## Calculated gap between filled and empty levels and maximum atomic spin moment of point defects in crystals that contain chlorine

Listed below are 6 point defects in crystals that contain chlorine together with their gap between filled and empty levels and maximum atomic spin moment, as calculated in CP2K at the PBE+D3(BJ) level. The crystal structures had been relaxed beforehand with a different method, PBE.

```
crystal   crystal structure                                                                 defect  gap between filled and empty levels (eV)  max. spin moment of an atom (μB)
RbCl                   R-3m       S-doped, +1% biaxial strain in the (111) plane, cell of 32 atoms                                     0.000                             0.924
Na2HCl                 C2/m  Se-doped, +0.5% biaxial strain in the (10-10) plane, cell of 36 atoms                                     0.223                             0.882
BaClF                P4/nmm                                       H interstitial, cell of 25 atoms                                     1.971                             0.847
BaCl2              fluorite                                           Ba vacancy, cell of 23 atoms                                     0.000                             0.212
K5Br2Cl3               C2/m                                           Br vacancy, cell of 29 atoms                                     0.046                             0.194
CsClO4                F-43m                                           Cs vacancy, cell of 23 atoms                                     0.000                             0.082
```

Sorting the crystals by gap between filled and empty levels does not bring any clear order to the maximum atomic spin moment.